# Values of minimum direct gap and ionisation energy in films with (001) faces

For 11 films with (001) faces, we calculated the minimum direct gap and ionisation energy with HSE06@PBE, using GPAW 26.7.0. The results are collected in the table below. Structural relaxation was carried out separately, with r2SCAN, ahead of these calculations.

| crystal | crystal structure | film | minimum direct gap (eV) | ionisation energy (eV) |
|---|---|---|---|---|
| CaMoO4(001) | I4_1/a | 11.3 Å | 5.194 | 8.560 |
| MgO(001) | rock salt | 8.4 Å | 5.155 | 6.501 |
| HfO2(001) | Pbca | 5.0 Å | 5.048 | 8.492 |
| AlN(001) | – | 8 Å, Al at the surface | 4.430 | 5.646 |
| ZnS(001) | P4_2/mnm | 11.4 Å | 3.580 | 6.870 |
| MgSe(001) | rock salt | 16.3 Å | 3.014 | 5.824 |
| SnO2(001) | Fd-3m | 4.5 Å | 2.827 | 7.604 |
| Sr2PdO3(001) | Immm | 12.7 Å | 2.206 | 4.091 |
| BaMoS4(001) | I4_1/a | 16.2 Å | 2.177 | 6.329 |
| YN(001) | rock salt | 7.4 Å | 1.487 | 3.888 |
| PbTe(001) | rock salt | 19.3 Å | 1.351 | 4.833 |

As a rule, though not a strict one, the ionisation energy increases along with the minimum direct gap. One exception is given by AlN(001) and SnO2(001): the minimum direct gap is larger for AlN(001) (4.430 eV) than for SnO2(001) (2.827 eV), while the ionisation energy is lower for AlN(001) (5.646 eV) than for SnO2(001) (7.604 eV).

With a nearly equal minimum direct gap (5.194 eV versus 5.155 eV), CaMoO4(001) and MgO(001) still have a markedly different ionisation energy, 8.560 eV versus 6.501 eV. The 5 crystals that contain oxygen have a mean minimum direct gap of 4.086 eV, compared with 2.673 eV for the rest.